A table of density and formation energy for crystals that contain cadmium

This table lists the density and formation energy of 10 crystals that contain cadmium. The values were calculated with PBE+D4 in CP2K.

| crystal | structure | density (g/cm³) | formation energy (eV/atom) |
|---|---|---|---|
| CdTe5 | Pmna | 6.553 | 0.085 |
| CdCuAg | Cmcm | 9.309 | 0.072 |
| CdAg2 | P6_3/mmc | 9.375 | 0.064 |
| Cd4CuAg7 | P-3m1 | 9.377 | 0.063 |
| CdCu2 | P6_3/mmc | 9.145 | 0.024 |
| CdSiN2 | R3m | 5.700 | −0.213 |
| Cd5HgTe4Se2 | P3m1 | 6.018 | −0.351 |
| Cd3HgSe4 | Pm | 6.059 | −0.444 |
| Mg4ZnCd3Te8 | R3m | 4.724 | −0.646 |
| CdF2 | rutile | 5.249 | −2.188 |

The table spans values of the density from 4.724 g/cm³ to 9.377 g/cm³. The top value is found for Cd4CuAg7. The bottom value is found for Mg4ZnCd3Te8. The density and the formation energy seem to rise together. There may be exceptions to this. Comparing Cd4CuAg7 and CdTe5 shows an exception. The density is higher for Cd4CuAg7 (9.377 g/cm³) than for CdTe5 (6.553 g/cm³). The formation energy, however, is lower for Cd4CuAg7 (0.063 eV/atom) than for CdTe5 (0.085 eV/atom).